## Calculated work function and density of states near the Fermi level of films with (101) faces

The table lists the work function and density of states near the Fermi level of 7 films with (101) faces, which I calculated with r2SCAN+rVV10 in VASP 6.6.1. The crystal structures had been relaxed with r2SCAN before these calculations.

```
crystal        crystal structure    film  work function (eV)  DOS within 0.2 eV of the Fermi level (states/eV per atom)
ZrH(101)                P4_2/mmc  10.8 Å                 4.0                                                       0.66
Zr2Fe(101)                I4/mcm  10.4 Å                 3.9                                                       1.09
Cd(101)                   I4/mmm  13.9 Å                 4.3                                                       0.39
Cr2In(101)                I4/mmm   8.6 Å                 3.8                                                       0.66
BaRh2As2(101)             I4/mmm  11.5 Å                 4.1                                                       0.47
RhPb2(101)                I4/mcm  11.0 Å                 4.1                                                       0.59
BaRu2As2(101)             I4/mmm  11.8 Å                 4.2                                                       0.57
```

In general, where the work function is larger, the density of states near the Fermi level tends to be lower. This does not hold for Zr2Fe(101) and Cr2In(101). With 3.9 eV against 3.8 eV, Zr2Fe(101) has the larger work function, yet its density of states near the Fermi level is higher: 1.09 states/eV per atom against 0.66 states/eV per atom. The highest density of states near the Fermi level I found is that of Zr2Fe(101) (1.09 states/eV per atom). The lowest density of states near the Fermi level is that of Cd(101) (0.39 states/eV per atom).